# Maximum atomic spin moments in a set of crystals that contain selenium

Using the unnamed code at the HSE06 level, I obtained the maximum atomic spin moments for 9 crystals that contain selenium, as tabulated below. For the crystal structures, I relied on a prior relaxation performed with PBE. Note on the mass column: these values follow from the formulas and were not computed.

| crystal | structure | max. spin moment of an atom (μB) | mean atomic mass (u) |
|---|---|---|---|
| ErTlTeSe | R3m | 2.639 | 144.6 |
| VWSe4 | Cmmm | 1.700 | 91.8 |
| TaVSe5 | I4mm | 1.556 | 89.5 |
| FeAuSeO | P4/nmm | 3.620 | 86.9 |
| MnSe2 | Fd-3m | 3.608 | 71.0 |
| CoCu2Se3 | P-6m2 | 2.411 | 70.5 |
| FeSe | NiAs type | 3.400 | 67.4 |
| VMnB2Se6 | R-3 | 4.425 | 60.1 |
| MgMnSe2 | Fd-3m | 4.511 | 59.3 |

I find the largest maximum atomic spin moment for MgMnSe2 and the smallest for TaVSe5, at 4.511 μB and 1.556 μB respectively. Across the table, the mean atomic mass and the maximum atomic spin moment broadly move in opposite directions. Compare ErTlTeSe and TaVSe5. The mean atomic mass of ErTlTeSe is higher (144.6 u against 89.5 u), but its maximum atomic spin moment is larger (2.639 μB against 1.556 μB), contrary to the tendency. I find a mean maximum atomic spin moment of 4.181 μB for the 3 crystals that contain manganese, and of 2.554 μB for all others. I find a similar mean atomic mass for MnSe2 and CoCu2Se3, 71.0 u against 70.5 u, while the maximum atomic spin moment separates them clearly, 3.608 μB against 2.411 μB.